**Formation energy and volume per atom of selected crystals that contain iron**

For 9 crystals that contain iron, the formation energy and volume per atom given below were computed with UPET at the PET-OMat-S level. The mean atomic mass is fixed by the chemical formula and therefore does not depend on the calculations.

```
crystal            formation energy (eV/atom)  volume per atom (Å³)  mean atomic mass (u)
FeB (Pnma)                            -0.3689                 7.969                    33
MnFe3 (C2/m)                           0.0731                11.000                    56
FeReS4 (P2/m)                         -0.3570                15.041                    62
Fe2SiGe (P2_1)                        -0.2708                11.780                    53
FeNi3Pt (I4mm)                        -0.0418                12.088                    85
FeNi4Pt3 (I4/mmm)                     -0.1239                12.914                   109
MnFeCo3Pd3 (P4mm)                     -0.0517                13.100                    76
FeCoN (Pmn2_1)                        -0.0236                 9.141                    43
Fe2Pd3Pt3 (P-4m2)                     -0.1657                14.778                   127
```

The largest volume per atom in the table, 15.041 Å³, belongs to FeReS4, and the smallest, 7.969 Å³, to FeB. In general, the mean atomic mass is higher where the volume per atom is larger, although the relation is not strict. A counterexample is given by FeReS4 and FeNi4Pt3. With a volume per atom of 15.041 Å³, FeReS4 exceeds FeNi4Pt3 (12.914 Å³) in this respect, but its mean atomic mass, 62 u, is lower than the 109 u found for FeNi4Pt3.